Work function, maximum atomic spin moment and surface energy of films with (11-20) faces

PBE calculations in VASP supply the work function, maximum atomic spin moment and surface energy for the 13 films with (11-20) faces of this table.

| crystal | crystal structure | film | work function (eV) | max. spin moment of an atom (μB) | surface energy (J/m²) |
|---|---|---|---|---|---|
| MnB2(11-20) | P6/mmm | 6.0 Å | 5.55 | 2.42 | 2.4 |
| Co4Ni2Rh(11-20) | R3m | 5.1 Å | 4.42 | 1.98 | 2.2 |
| FeCo(11-20) | WC type | 5.0 Å | 4.19 | 2.87 | 2.1 |
| CoPt(11-20) | R-3m | 6.8 Å | 4.78 | 2.01 | 2.0 |
| CoNiPt(11-20) | P3m1 | 6.6 Å | 4.74 | 2.00 | 2.0 |
| GdInN2(11-20) | R-3m | 5.2 Å | 3.50 | 6.76 | 1.7 |
| MnCu(11-20) | R-3m | 7.7 Å | 3.90 | 3.89 | 1.5 |
| MnNiGe(11-20) | P6_3/mmc | 8.2 Å | 4.62 | 3.26 | 1.4 |
| EuAl2Si2(11-20) | P-3m1 | 6.3 Å | 3.90 | 6.59 | 1.0 |
| CoAg(11-20) | WC type | 9.5 Å | 4.22 | 1.86 | 0.8 |
| NaCrSe2(11-20) | R-3m | 5.7 Å | 4.10 | 3.17 | 0.7 |
| CaEu(11-20) | WC type | 7.8 Å | 2.63 | 6.75 | 0.5 |
| CrTe(11-20) | NiAs type | 4.1 Å | 4.26 | 3.72 | 0.3 |

- Of the crystals listed, GdInN2(11-20) has the largest maximum atomic spin moment, at 6.76 μB, and CoAg(11-20) the smallest, at 1.86 μB.
- The work function mostly falls as the maximum atomic spin moment rises across the table.
- MnB2(11-20) runs against this: its maximum atomic spin moment is larger than that of CoAg(11-20) (2.42 μB against 1.86 μB), yet its work function is larger (5.55 eV against 4.22 eV).
- A further exception: CoPt(11-20) has a larger maximum atomic spin moment than Co4Ni2Rh(11-20) (2.01 μB against 1.98 μB), while the work function of CoPt(11-20) (4.78 eV) is larger than that of Co4Ni2Rh(11-20) (4.42 eV).
- Crystals that contain cobalt, 5 in number, average 2.14 μB in maximum atomic spin moment. The remaining ones average 4.57 μB.